### Results for crystals that contain boron: effective electron mass, minimum direct gap and effective hole mass

The table below lists effective electron mass, minimum direct gap and effective hole mass for 8 crystals that contain boron, all calculated with mBJ in VASP. The geometries were taken as relaxed with PBEsol, a different method from the one used for these results.

| crystal | structure | electron mass (mₑ) | minimum direct gap (eV) | hole mass (mₑ) |
|---|---|---|---|---|
| ScBN2 | R3m | 1.47 | 3.665 | 3.16 |
| Al2BAsP2 | I-4m2 | 0.41 | 1.488 | 0.35 |
| Al5B2P7 | Imm2 | 0.40 | 1.652 | 0.40 |
| BN | zinc blende | 0.40 | 10.325 | 0.56 |
| AlBAsN | R3m | 0.40 | 1.458 | 0.33 |
| AlGa2BN4 | Pm | 0.34 | 3.978 | 0.72 |
| InBN2 | P3m1 | 0.26 | 1.527 | 0.58 |
| GaIn2BAs4 | I-4 | 0.10 | 1.251 | 0.18 |

In most cases a larger minimum direct gap goes along with a larger effective hole mass. The trend breaks for BN and ScBN2. With 10.325 eV against 3.665 eV, the minimum direct gap of BN is larger, while its effective hole mass of 0.56 mₑ is smaller than the 3.16 mₑ of ScBN2. For minimum direct gap, the range runs from 1.251 eV for GaIn2BAs4 up to 10.325 eV for BN.